**Table of defect formation energy, outward shift of the neighbours, maximum shift of a host atom and density of states near the Fermi level for point defects in crystals that contain carbon**

Calculated values of defect formation energy, outward shift of the neighbours, maximum shift of a host atom and density of states near the Fermi level are given for 6 point defects in crystals that contain carbon. All calculations were carried out in the unnamed code at the PBEsol level.

| crystal | crystal structure | defect | defect formation energy (eV) | mean outward shift of neighbours (Å) | max. shift of a host atom (Å) | DOS within 0.4 eV of the Fermi level (states/eV per atom) |
|---|---|---|---|---|---|---|
| VSiC2 | P3m1 | C vacancy (site 1 of 6), cell of 47 atoms | 0.947 | -0.19 | 0.210 | 0.390 |
| Si3Ge3SnC | Pmm2 | Ge-on-Sn antisite, cell of 32 atoms | -0.343 | -0.15 | 0.152 | 0.180 |
| Si2Ge3C | P3m1 | Si-on-Ge antisite (next to 1 C), cell of 54 atoms | -0.448 | -0.04 | 0.060 | 0.135 |
| Ta2Nb4C3 | Cm | Nb vacancy (site 3 of 4), cell of 26 atoms | 5.137 | 0.08 | 0.084 | 0.498 |
| Hf2Ti2C3N | R-3m | N vacancy, cell of 31 atoms | 2.769 | 0.08 | 0.087 | 0.246 |
| Ta2CN | Cmc2_1 | Ta vacancy, cell of 31 atoms | 4.468 | 0.15 | 0.187 | 0.456 |

In general, the outward shift of the neighbours is larger where the defect formation energy is higher. Compare the C vacancy in VSiC2 and the Si-on-Ge antisite in Si2Ge3C: the defect formation energy is higher for the C vacancy in VSiC2 (0.947 eV against -0.448 eV), whereas the outward shift of the neighbours of the C vacancy in VSiC2 is smaller (-0.19 Å against -0.04 Å). This does not follow the tendency. Averaged over the 3 crystals that contain silicon, the outward shift of the neighbours is -0.13 Å. For the remaining crystals the mean is 0.10 Å. The outward shifts of the neighbours range from -0.19 Å for the C vacancy in VSiC2 to 0.15 Å for the Ta vacancy in Ta2CN. Energies are given for neutral defects, with the pure elements as reference for the exchanged atoms.